### Band gap and electron affinity across a set of films with (010) faces

The table below lists the band gap and electron affinity of 11 films with (010) faces, which I calculated with LDA in GPAW 26.7.0. Before these runs, the structures had already been relaxed with PBE.

```
crystal,crystal structure,film,band gap (eV),electron affinity (eV)
Ga4As3P(010),Cm,6.0 Å,0.4,4.9
ZnBe3O4(010),Amm2,6.8 Å,0.4,4.3
GaInN2(010),Pmc2_1,5.9 Å,0.9,4.6
Ta2O5(010),–,"13 Å, O at the surface",0.9,5.0
Si2P2O(010),Cmc2_1,9.5 Å,1.0,4.2
ZnCdHgTe3(010),Imm2,4.6 Å,1.5,4.0
Zn2Hg3Te4Se(010),Cm,4.5 Å,1.6,3.8
Si2N2O(010),Cmc2_1,5.5 Å,2.7,3.7
ZrO2(010),–,"10 Å, O at the surface",3.0,4.4
HfO2(010),Pca2_1,15.2 Å,3.4,4.0
ZrHfO4(010),P2_1/m,3.6 Å,3.6,3.0
```

There was a general tendency for a larger electron affinity to go with a smaller band gap. This did not hold for ZrO2(010) compared with ZnCdHgTe3(010). With a larger electron affinity of 4.4 eV against 4.0 eV, ZrO2(010) still had a larger band gap, 3.0 eV against 1.5 eV.